### Effective electron mass and band gap of crystals of space group F-43m: calculated values

Below are 6 crystals of space group F-43m. Their effective electron mass and band gap were computed at the LDA level with FLEUR. The geometries used here come from an earlier relaxation with PBEsol. Note on the mass column: it comes from the formula alone, not from the calculations.

| crystal | electron mass (mₑ) | band gap (eV) | mean atomic mass (u) |
|---|---|---|---|
| ZnGa4CdO8 | 0.2 | 2.00 | 42 |
| Si5CN8 | 0.5 | 2.09 | 19 |
| RbKAlAgF6 | 0.5 | 2.84 | 37 |
| MgSc4ZnO8 | 0.6 | 3.50 | 28 |
| BaSrZrTiO6 | 0.6 | 2.36 | 46 |
| TiSi5N8 | 1.4 | 3.09 | 21 |

The effective electron mass ranges from 0.2 mₑ for ZnGa4CdO8 to 1.4 mₑ for TiSi5N8. So TiSi5N8 has the largest value, and ZnGa4CdO8 has the smallest. There is a general trend between the effective electron mass and the band gap. It is not strict, but a larger effective electron mass mostly means a larger band gap. BaSrZrTiO6 and RbKAlAgF6 run against this tendency. Although BaSrZrTiO6 has the larger effective electron mass (0.6 mₑ, compared with 0.5 mₑ for RbKAlAgF6), its band gap of 2.36 eV is smaller than the 2.84 eV of RbKAlAgF6.